The volume per atom and formation energy given here for 8 crystals of two elements came from MACE-MPA-0 calculations run in MACE.

| crystal | volume per atom (Å³) | formation energy (eV/atom) |
|---|---|---|
| IrO2 (Pa-3) | 10.18 | −0.85 |
| IrMo (P-3m1) | 14.90 | −0.06 |
| Si3Ge2 (C2/m) | 21.45 | 0.02 |
| Cu3Si (Cu3Au type) | 12.03 | −0.05 |
| Ni3Pd (Cu3Au type) | 12.13 | 0.04 |
| Cr3Ge (Cmmm) | 12.40 | 0.18 |
| HfSe2 (Pca2_1) | 23.05 | −1.12 |
| NiAu (R-3m) | 14.75 | 0.19 |

No clear connection between the volume per atom and the formation energy appeared in these data.